The following table holds calculated minimum direct gaps for 9 crystals of two elements. The calculations used TASK and were run in GPAW 26.7.0. The structures entering these calculations are those obtained earlier by relaxation with PBEsol. The mean atomic mass is not a result of the calculations but follows directly from the formula.

```json
[
  {"crystal": "Si3N4", "structure": "P6_3/m", "mean atomic mass (u)": 20.04, "minimum direct gap (eV)": 6.2},
  {"crystal": "HfO2", "structure": "P4_2/mnm", "mean atomic mass (u)": 70.16, "minimum direct gap (eV)": 5.5},
  {"crystal": "InSb", "structure": "zinc blende", "mean atomic mass (u)": 118.29, "minimum direct gap (eV)": 0.5},
  {"crystal": "Si7Ge", "structure": "P-4m2", "mean atomic mass (u)": 33.65, "minimum direct gap (eV)": 1.2},
  {"crystal": "BN", "structure": "wurtzite", "mean atomic mass (u)": 12.41, "minimum direct gap (eV)": 9.8},
  {"crystal": "AlSb", "structure": "zinc blende", "mean atomic mass (u)": 74.37, "minimum direct gap (eV)": 3.0},
  {"crystal": "GaSb", "structure": "zinc blende", "mean atomic mass (u)": 95.74, "minimum direct gap (eV)": 0.9},
  {"crystal": "ZnTe", "structure": "zinc blende", "mean atomic mass (u)": 96.49, "minimum direct gap (eV)": 2.7},
  {"crystal": "BaO", "structure": "P6_3/mmc", "mean atomic mass (u)": 76.66, "minimum direct gap (eV)": 3.8}
]
```

With 9.8 eV, BN has the largest minimum direct gap of all, while the minimum direct gap of InSb, 0.5 eV, is the smallest in the table. A higher mean atomic mass is, for the most part, accompanied by a smaller minimum direct gap. The tendency does not hold for BaO and Si7Ge. Although BaO has a higher mean atomic mass (76.66 u, compared with 33.65 u), its minimum direct gap is larger: 3.8 eV against 1.2 eV. The series AlSb 3.0 eV, GaSb 0.9 eV, InSb 0.5 eV replaces one element by the next one down its group, and each replacement lowers the minimum direct gap.